Listed here are 8 crystals of space group P4/nmm together with their Young's modulus, elastic constant C44 and elastic constant C11, each obtained from a SevenNet-l3i5 calculation in SevenNet 0.13.0.

| crystal | Young's modulus (GPa) | C44 (GPa) | C11 (GPa) |
|---|---|---|---|
| In2PF | 35 | 4 | 72 |
| CaZn2Ga2 | 41 | 13 | 74 |
| SrAlP | 53 | 11 | 75 |
| CdPtPb | 44 | 15 | 92 |
| ZrAgSiAs | 98 | 36 | 151 |
| ThSeO | 124 | 45 | 203 |
| MgZn2SiO5 | 142 | 58 | 246 |
| NiIrGe | 102 | 17 | 301 |

The Young's modulus is highest for MgZn2SiO5 and lowest for In2PF, with values of 142 GPa and 35 GPa. Taken as a whole, the table shows a tendency for the elastic constant C11 to be higher in crystals whose Young's modulus is higher. Not every pair follows the pattern. For SrAlP and CdPtPb, the Young's moduli are 53 GPa and 44 GPa, so SrAlP has the higher Young's modulus, yet the elastic constants C11 are 75 GPa and 92 GPa, and the elastic constant C11 of SrAlP is the lower one.